The Fermi velocities of 6 crystals of space group Pmm2 that contain nitrogen were computed with r2SCAN in VASP. The table collects the results. The structures used here had been relaxed with PBE. The mean atomic mass follows directly from the formula and was not calculated.

```
crystal  mean atomic mass (u)  mean Fermi velocity (×10⁵ m/s)
TaMoN2                   76.2                           4.484
TiWCN                    64.4                           2.560
TaWN2                    98.2                           5.177
TaCrN2                   65.2                           1.639
GaInSbN                  80.1                           7.673
Zr2TeN                   81.0                           3.069
```

In general, a higher Fermi velocity goes with a higher mean atomic mass, with some exceptions. The tendency does not hold for TaMoN2 and Zr2TeN. Although the Fermi velocity of TaMoN2 is higher (4.484 ×10⁵ m/s against 3.069 ×10⁵ m/s), its mean atomic mass is lower (76.2 u against 81.0 u). In the series TaCrN2 1.639 ×10⁵ m/s, TaMoN2 4.484 ×10⁵ m/s, TaWN2 5.177 ×10⁵ m/s, the Fermi velocity increases at every step. The Fermi velocity is highest for GaInSbN and lowest for TaCrN2.